Here we summarize PBEsol calculations in Quantum ESPRESSO 7.5 of the work function and density of states near the Fermi level for 19 films that contain antimony.

```
crystal             crystal structure                     film  work function (eV)  DOS within 0.2 eV of the Fermi level (states/eV per atom)
Ag3Sb(100)                       Pmmn                    4.8 Å                4.38                                                      0.207
YSb(110)                    rock salt                    8.7 Å                3.94                                                      0.246
MnSiSb2(11-20)                   P3m1                    4.0 Å                4.66                                                      0.280
CuSb(001)                           –   7 Å, Sb at the surface                3.12                                                      0.284
Sc5In5Sb4N6(11-20)                  –   8 Å, Sb at the surface                4.19                                                      0.338
PdSbSe(001)                     P2_13                   12.6 Å                4.78                                                      0.347
Zn3Sn3Sb4P2(001)                    –   14 Å, P at the surface                5.25                                                      0.351
CrPtSb2(10-10)                  P-3m1                    7.1 Å                4.74                                                      0.478
Ge2Sn3Sb5(100)                      –  15 Å, Ge at the surface                4.44                                                      0.492
CaPd2SbAs(100)                      –   9 Å, Sb at the surface                4.26                                                      0.508
InNi2Sb(100)                   Pmn2_1                    7.6 Å                4.54                                                      0.545
Zr3Sb2As(001)                       –   8 Å, As at the surface                3.82                                                      0.572
VSbTe4(100)                    Pmn2_1                    7.2 Å                4.66                                                      0.591
Pb3Sb2(0001)                        –  15 Å, Sb at the surface                4.56                                                      0.629
GaCoAgSb(100)                  Pmn2_1                    9.4 Å                4.45                                                      0.675
Ti2CoCuSb2(11-20)                 R3m                    6.3 Å                4.36                                                      0.770
Zr3PbSb2(001)                       –   8 Å, Pb at the surface                3.89                                                      0.844
InFe2Sb(100)                     P2_1                    5.0 Å                4.28                                                      0.886
InCo2Sb(100)                     C2/m                   12.1 Å                4.39                                                      0.940
```

In this table, Zn3Sn3Sb4P2(001) has the largest work function, at 5.25 eV, and CuSb(001) the smallest, at 3.12 eV. The density of states near the Fermi level and the work function do not show any clear connection across these crystals. For MnSiSb2(11-20) and CuSb(001), the density of states near the Fermi level hardly differs (0.280 states/eV per atom against 0.284 states/eV per atom), whereas the work function does (4.66 eV against 3.12 eV).